## Calculation results for crystals of three elements, mean nearest-neighbour distance and density

The table covers 7 crystals of three elements. Its columns give the mean nearest-neighbour distance and density. Every value comes from a calculation with PET-MAD-S 1.6 in UPET.

| crystal | mean nearest-neighbour distance (Å) | density (g/cm³) |
|---|---|---|
| KSn2Cl5 (I4/mcm) | 2.7330 | 3.349 |
| Rb2BrCl (P4/mmm) | 3.4773 | 3.603 |
| TiCu4S4 (I-42m) | 2.3059 | 4.606 |
| Ti3SiSe8 (C2/m) | 2.4697 | 5.113 |
| Ga4AsN3 (P3m1) | 2.0085 | 6.001 |
| BaRuO3 (P6_3/mmc) | 2.1688 | 7.079 |
| Nb2CN (P4/mmm) | 2.2301 | 7.924 |

For Nb2CN, the density is 7.924 g/cm³. No other crystal here reaches that. At the other end stands KSn2Cl5, with 3.349 g/cm³. Crystals with a larger mean nearest-neighbour distance mostly have a lower density. Nb2CN and Ga4AsN3 break the tendency. With 2.2301 Å, the mean nearest-neighbour distance of Nb2CN is larger than the 2.0085 Å of Ga4AsN3. Its density, 7.924 g/cm³, is higher than the 6.001 g/cm³ of Ga4AsN3.